Calculated Young's modulus, longitudinal speed of sound and elastic constant C12 of crystals that contain aluminium

Here we collect the Young's modulus, longitudinal speed of sound and elastic constant C12 of 18 crystals that contain aluminium. The values come from calculations with MACE-MPA-0, run in MACE.

| crystal | structure | Young's modulus (GPa) | longitudinal speed of sound (km/s) | C12 (GPa) |
|---|---|---|---|---|
| YTiAl2O6 | P4/mmm | 271.01 | 8.52 | 120.42 |
| Y2ScAlO6 | P4/mmm | 261.33 | 7.93 | 125.13 |
| Ga3AlN4 | P3m1 | 253.27 | 7.49 | 107.82 |
| ScAl2InO6 | P-3m1 | 242.94 | 8.16 | 137.89 |
| Nd2TiAlO6 | P4/mmm | 241.58 | 6.88 | 122.54 |
| Al2Ir | P-62m | 213.92 | 5.61 | 170.91 |
| AlFeNiRu | F-43m | 191.97 | 6.10 | 173.26 |
| Al3CoNiCu | P3m1 | 171.28 | 6.47 | 120.59 |
| La2AlRuO6 | Fm-3m | 164.01 | 6.23 | 127.36 |
| Ti3AlO6 | R3 | 161.22 | 8.10 | 185.19 |
| Al2Cu | antifluorite | 133.12 | 6.48 | 68.29 |
| KAl9Co2 | P6/mmm | 110.42 | 6.50 | 50.32 |
| GaAlAs2 | P-4m2 | 88.73 | 5.24 | 32.25 |
| VCr2AlSe6 | R3 | 88.68 | 4.37 | 33.71 |
| AlGaIn2S6 | P-6m2 | 81.64 | 5.50 | 80.50 |
| Sc2AlInSe6 | R3 | 61.10 | 4.32 | 48.67 |
| Al2BiAs | P-4m2 | 54.08 | 3.94 | 28.73 |
| AlIn2TlSb4 | P-4m2 | 43.98 | 3.37 | 19.88 |

In this table, the longitudinal speed of sound of YTiAl2O6 is the highest, at 8.52 km/s. That of AlIn2TlSb4 is the lowest, at 3.37 km/s. The Young's modulus tends to follow the longitudinal speed of sound. When the longitudinal speed of sound is higher, the Young's modulus is mostly higher.

An exception is KAl9Co2. Its longitudinal speed of sound of 6.50 km/s is higher than the 5.61 km/s of Al2Ir. Its Young's modulus of 110.42 GPa is lower than the 213.92 GPa of Al2Ir. Ti3AlO6 and Nd2TiAlO6 are another exception. Ti3AlO6 has the higher longitudinal speed of sound, with 8.10 km/s against 6.88 km/s. Yet its Young's modulus is lower than that of Nd2TiAlO6, with 161.22 GPa against 241.58 GPa. Among these crystals, 6 contain oxygen. Their mean longitudinal speed of sound is 7.64 km/s. For the rest it is 5.45 km/s.